## Minimum direct gaps for a set of crystals of three elements

For 9 crystals of three elements, we collect here the minimum direct gaps as obtained from PBE+D3 calculations carried out in CP2K 2026.2. The structures used here had previously been relaxed with r2SCAN. The mean atomic mass listed in the table follows from the formula alone and was not computed.

```
crystal   structure  mean atomic mass (u)  minimum direct gap (eV)
Al2InSb3       Imm2                 89.01                     0.78
InAlN2           Cm                 42.45                     1.26
Ga2CdSe4        I-4                 81.11                     1.46
Zn3SeS2          R3                 56.54                     1.79
AgNO3           R3m                 33.97                     2.19
MgZnO2         R-3m                 30.42                     2.26
SiGeO4       P2_1/c                 27.45                     2.98
K2CO3          C2/c                 23.03                     4.10
SrHBr        P4/nmm                 56.18                     4.13
```

On the whole, the minimum direct gap is smaller where the mean atomic mass is higher, although the trend is not strict. Not every pair follows this pattern. Although SrHBr has a higher mean atomic mass than MgZnO2, 56.18 u versus 30.42 u, its minimum direct gap of 4.13 eV is larger than that of MgZnO2, which is 2.26 eV. The minimum direct gap ranges from 0.78 eV for Al2InSb3 to 4.13 eV for SrHBr. Although the mean atomic mass of Zn3SeS2 (56.54 u) is close to that of SrHBr (56.18 u), the minimum direct gap is quite different: 1.79 eV for Zn3SeS2 against 4.13 eV for SrHBr.